Band gap and electronic permittivity of crystals of three elements

The table gives band gap and electronic permittivity for 14 crystals of three elements, calculated with LDA in VASP. Relaxation of the structures was done earlier, with r2SCAN. The mean atomic mass is not a calculated result but follows from the formula.

\begin{tabular}{lrrr}
\hline
crystal & band gap (eV) & mean atomic mass (u) & electronic relative permittivity \\
\hline
YAuO2 (R-3m) & 2.6 & 79.47 & 5.628 \\
LaAgO2 (P6\_3/mmc) & 2.8 & 69.69 & 4.830 \\
PbTiO3 (P4mm) & 1.7 & 60.61 & 6.574 \\
HfSnO4 (Pnc2) & 3.0 & 60.20 & 4.542 \\
LaCuO2 (P6\_3/mmc) & 2.4 & 58.61 & 4.811 \\
Hf3SiO8 (Immm) & 2.6 & 57.63 & 4.660 \\
HfGeO4 (I4\_1/amd) & 4.2 & 52.52 & 4.295 \\
Mg6Se5S (P-62m) & 2.3 & 47.73 & 6.556 \\
AlIn3O6 (R3) & 1.8 & 46.74 & 4.548 \\
BaTiO3 (R3m) & 2.4 & 46.64 & 5.843 \\
Mg3SeS2 (Cmcm) & 2.9 & 36.00 & 5.936 \\
AlCuO2 (R-3m) & 2.0 & 30.63 & 5.580 \\
Si2SnO6 (C2) & 3.3 & 30.10 & 2.786 \\
RbPF6 (R-3) & 7.3 & 28.80 & 1.953 \\
\hline
\end{tabular}

Where the electronic permittivity is higher, the band gap is mostly smaller. Mg3SeS2 and AlIn3O6 go against this tendency. The electronic permittivity of Mg3SeS2 is 5.936 and that of AlIn3O6 is 4.548, but the band gap of Mg3SeS2, 2.9 eV, is larger than that of AlIn3O6, 1.8 eV. PbTiO3 has the highest electronic permittivity in the table, 6.574. The lowest belongs to RbPF6, with 1.953.

The band gaps from LDA usually fall short of measured ones.